Calculated Fermi velocity and maximum atomic spin moment for crystals that contain nitrogen

For this report, 6 crystals that contain nitrogen were studied. Their Fermi velocity and maximum atomic spin moment, as calculated with PW91 in FLEUR, are shown in the table. A separate method, PBE, was used to relax the crystal structures before these calculations were made. The mean atomic mass is included for comparison. It is found from the formula rather than from the calculations.

```
crystal  structure  mean Fermi velocity (×10⁵ m/s)  mean atomic mass (u)  max. spin moment of an atom (μB)
TmN      rock salt                            0.58                    91                               1.7
TaCrN2        Pmm2                            2.51                    65                               0.2
HfVN2        P-3m1                            3.21                    64                               0.9
CrInCN      P4/mmm                            3.79                    48                               2.7
AlFeAsN       P3m1                            2.96                    43                               3.0
FeN      rock salt                            2.84                    35                               2.0
```

- The largest maximum atomic spin moment is found for AlFeAsN and the smallest for TaCrN2, with values of 3.0 μB and 0.2 μB.
- Crystals with a larger maximum atomic spin moment mostly have a lower mean atomic mass, although this is a tendency and not a strict rule.
- An exception is TmN: its maximum atomic spin moment is larger than that of TaCrN2 (1.7 μB against 0.2 μB), yet its mean atomic mass is higher (91 u against 65 u).